The table below lists the maximum atomic spin moment and substitution energy of 12 titanium-doped crystals, all of which were calculated with HSE06 in the unnamed code.

| crystal | crystal structure | defect | max. spin moment of an atom (μB) | substitution energy (eV) |
|---|---|---|---|---|
| Sc6TeO12 | R-3 | Ti-doped, cell of 38 atoms | 0.16 | 2.20 |
| Al4Bi2O9 | Pbam | Ti-doped, cell of 30 atoms | 0.68 | -3.49 |
| LaAlO3 | R-3c | Ti-doped, cell of 40 atoms | 0.71 | 0.53 |
| CaAl2O4 | P2_1/m | Ti-doped, cell of 56 atoms | 0.71 | 0.95 |
| BaMoO4 | I4_1/a | Ti-doped, cell of 24 atoms | 0.79 | 2.30 |
| In2Si2O7 | C2/m | Ti-doped, cell of 44 atoms | 0.79 | -3.49 |
| InBiO3 | R3c | Ti-doped, cell of 40 atoms | 0.80 | -3.68 |
| InAg2BSe4 | I-4 | Ti-doped, cell of 32 atoms | 0.89 | -1.22 |
| CdGeP2 | I-42d | Ti-doped, cell of 32 atoms | 1.40 | -0.54 |
| CdSiP2 | I-42d | Ti-doped, cell of 40 atoms | 1.45 | -0.48 |
| CaF2 | fluorite | Ti-doped, cell of 48 atoms | 1.63 | 2.61 |
| MgTe | wurtzite | Ti-doped, cell of 48 atoms | 1.74 | 0.81 |

Of all the crystals in the table, Ti-doped CaF2 has the highest substitution energy at 2.61 eV, while Ti-doped InBiO3 has the lowest substitution energy at -3.68 eV. In this table, the maximum atomic spin moment and the substitution energy do not seem to be related in any clear way. A useful comparison is between Ti-doped BaMoO4 and Ti-doped InBiO3: their maximum atomic spin moment is very similar at 0.79 μB and 0.80 μB, while their substitution energy is clearly different at 2.30 eV and -3.68 eV. Taking only the 3 crystals that contain indium, the mean substitution energy is -2.80 eV, while for the remaining crystals it is 0.54 eV.